I calculated minimum direct gaps for 8 crystals that contain aluminium with PW91, using SIESTA. The results are collected in the table below. The geometries had been relaxed with LDA before I ran these calculations. The mean atomic mass is not a result of the calculations. It follows directly from the formula.

| crystal | minimum direct gap (eV) | mean atomic mass (u) |
|---|---|---|
| ScAl3N4 (P-43m) | 3.77 | 23 |
| Al3BN4 (P-43m) | 3.41 | 18 |
| AlBAs2 (R3m) | 0.84 | 47 |
| AlGaO3 (R3c) | 4.30 | 29 |
| Al2InSb3 (P3m1) | 1.05 | 89 |
| Al2S3 (R-3) | 2.43 | 30 |
| Y3Al5N8 (Cmm2) | 1.25 | 32 |
| AlB5N6 (Cm) | 5.68 | 14 |

- The largest value of minimum direct gap in this set, 5.68 eV, is that of AlB5N6. The smallest, 0.84 eV, is that of AlBAs2.
- On the whole, a higher mean atomic mass goes with a smaller minimum direct gap in this table.
- This does not hold for AlGaO3 and Al3BN4. Although AlGaO3 has the higher mean atomic mass (29 u against 18 u), its minimum direct gap of 4.30 eV is larger than that of Al3BN4, 3.41 eV.